### Calculated density and mean nearest-neighbour distance of crystals that contain nickel

For 10 crystals that contain nickel, I calculated the density and mean nearest-neighbour distance with PET-OMat-S in UPET 0.3.1. The results are in the table below. I should add that the mean atomic mass comes from the formula, not from the calculations.

```
crystal        structure  density (g/cm³)  mean atomic mass (u)  mean nearest-neighbour distance (Å)
Fe2NiPt2            I4mm             14.0                 112.1                               2.5136
NiPtIr3Si5          P4mm             12.1                  97.1                               2.5677
LuNiBi      half-Heusler             11.2                 147.5                               2.7708
Ta2CoNiSi2           R3m              9.9                  89.3                               2.4307
CoNi2Cu2            R-3m              9.0                  60.7                               2.4802
Zn4GaNi5            P4/m              8.6                  62.5                               2.4861
ZrHfAlNi           F-43m              8.4                  88.8                               2.8330
CoNiSb6             C2/m              7.3                 106.0                               2.5522
LaNi2Si2            Fmmm              6.4                  62.5                               2.5123
SrNiCO2           P4/mmm              5.1                  38.1                               2.1001
```

The mean nearest-neighbour distance is largest for ZrHfAlNi and smallest for SrNiCO2, at 2.8330 Å and 2.1001 Å. There is a general tendency for the mean nearest-neighbour distance to be larger where the mean atomic mass is higher. For Fe2NiPt2 and ZrHfAlNi the tendency is reversed. The mean atomic mass is 112.1 u for Fe2NiPt2 and 88.8 u for ZrHfAlNi, while the mean nearest-neighbour distance is 2.5136 Å and 2.8330 Å, so that the mean nearest-neighbour distance of Fe2NiPt2 is smaller despite its higher mean atomic mass.